Consider the 8 crystals of the CdI2 type in the table below, whose band gaps have been obtained from PBEsol calculations run in FLEUR MaX-R8.1. Before these calculations, the structures were relaxed with PBE+D3(BJ), a different method. The mean atomic mass in the table is not a result of the calculations but follows directly from the formula.

```
crystal,band gap (eV),mean atomic mass (u)
VS2,0.0,38.35
ZrTe2,0.0,115.47
TiSe2,0.0,68.60
ZrSe2,0.0,83.06
HfSe2,0.2,112.14
SnSe2,0.3,92.22
PbI2,2.1,153.67
ZrO2,3.9,41.07
```

The band gap does not follow the mean atomic mass in any obvious way here. Averaging the band gap over the 4 crystals that contain selenium gives 0.1 eV, compared with 1.5 eV for the rest. The band gaps here were calculated with PBEsol, which usually gives values smaller than measured ones.